Computed minimum direct gap, mean nearest-neighbour distance, bulk modulus and elastic constant C11 of crystals that contain lithium

The minimum direct gap, mean nearest-neighbour distance, bulk modulus and elastic constant C11 shown here for 7 crystals that contain lithium come from vdW-DF-C09 calculations run in SIESTA 5.4.2.

```json
[
  {"crystal": "Li2Se (antifluorite)", "minimum direct gap (eV)": 3.4, "mean nearest-neighbour distance (Å)": 2.60, "bulk modulus (GPa)": 30, "C11 (GPa)": 64.12},
  {"crystal": "Li3As (Fm-3m)", "minimum direct gap (eV)": 2.3, "mean nearest-neighbour distance (Å)": 2.66, "bulk modulus (GPa)": 43, "C11 (GPa)": 64.17},
  {"crystal": "Li3Sb (Fm-3m)", "minimum direct gap (eV)": 2.3, "mean nearest-neighbour distance (Å)": 2.84, "bulk modulus (GPa)": 35, "C11 (GPa)": 49.61},
  {"crystal": "Li2SbPO6 (R-3)", "minimum direct gap (eV)": 2.1, "mean nearest-neighbour distance (Å)": 1.80, "bulk modulus (GPa)": 166, "C11 (GPa)": 307.08},
  {"crystal": "Li2VSbO6 (R-3)", "minimum direct gap (eV)": 2.0, "mean nearest-neighbour distance (Å)": 1.90, "bulk modulus (GPa)": 154, "C11 (GPa)": 276.65},
  {"crystal": "LiZnP (half-Heusler)", "minimum direct gap (eV)": 1.6, "mean nearest-neighbour distance (Å)": 2.47, "bulk modulus (GPa)": 71, "C11 (GPa)": 138.11},
  {"crystal": "Li3Bi (Fm-3m)", "minimum direct gap (eV)": 1.0, "mean nearest-neighbour distance (Å)": 2.91, "bulk modulus (GPa)": 31, "C11 (GPa)": 43.19}
]
```

Of all entries, Li2SbPO6 has the highest elastic constant C11, at 307.08 GPa, and Li3Bi the lowest, at 43.19 GPa. Mean nearest-neighbour distance and elastic constant C11 tend to move in opposite directions here: a higher elastic constant C11 mostly comes with a smaller mean nearest-neighbour distance. Not every pair follows this. For Li3As, the elastic constant C11 is higher than for Li2Se (64.17 GPa against 64.12 GPa), but the mean nearest-neighbour distance is larger (2.66 Å against 2.60 Å). Elastic constant C11 falls at each step along Li3As 64.17 GPa, Li3Sb 49.61 GPa, Li3Bi 43.19 GPa, where one element moves down its group. Of the crystals in the table, 3 contain antimony. Their mean elastic constant C11 is 211.11 GPa, while the remaining ones average 77.40 GPa.